# Films with (110) faces: mean nearest-neighbour distance and surface energy

The table below lists the mean nearest-neighbour distance and surface energy of 18 films with (110) faces, which we calculate with PET-OMat-S in UPET 0.3.1.

| crystal | crystal structure | film | mean nearest-neighbour distance (Å) | surface energy (J/m²) |
|---|---|---|---|---|
| Li3As(110) | Fm-3m | 15.2 Å | 2.5766 | 0.66 |
| Ga2AsP(110) | I-42d | 5.9 Å | 2.3919 | 0.67 |
| YSb(110) | rock salt | 13.0 Å | 3.0569 | 1.00 |
| MgVO3(110) | Cmcm | 9.3 Å | 1.8114 | 1.20 |
| ZrCoBi(110) | half-Heusler | 6.6 Å | 2.5936 | 1.39 |
| HfTiCN(110) | P4/mmm | 6.7 Å | 2.1772 | 1.40 |
| InN(110) | rock salt | 8.2 Å | 2.2805 | 1.41 |
| Mn2ZnNi(110) | P4/mmm | 8.3 Å | 2.5010 | 1.56 |
| TaAlCu2(110) | P4/mmm | 6.1 Å | 2.5442 | 1.77 |
| TaAs(110) | I4_1md | 6.1 Å | 2.5887 | 1.78 |
| TaC(110) | zinc blende | 5.1 Å | 2.0319 | 1.95 |
| FeCo2Pd(110) | P4mm | 5.6 Å | 2.4528 | 2.07 |
| Al2CoRu(110) | P4/mmm | 8.2 Å | 2.4939 | 2.09 |
| FeRu2Si(110) | Heusler | 4.2 Å | 2.4651 | 2.21 |
| Ta(110) | bcc | 13.9 Å | 2.8114 | 2.22 |
| Sc4GaN5(110) | C2/m | 11.9 Å | 2.0913 | 2.36 |
| Co(110) | fcc | 7.4 Å | 2.3912 | 2.50 |
| W3Mo2(110) | I4/mmm | 8.9 Å | 2.6691 | 3.03 |

In this table, the surface energy does not follow the mean nearest-neighbour distance in any clear way. The surface energy ranges from 0.66 J/m² for Li3As(110) to 3.03 J/m² for W3Mo2(110).

Li3As(110) and TaAs(110) have nearly the same mean nearest-neighbour distance, 2.5766 Å and 2.5887 Å, but their surface energy differs clearly: 0.66 J/m² against 1.78 J/m². The mean surface energy is 1.04 J/m² among the 3 crystals that contain arsenic and 1.88 J/m² among the others.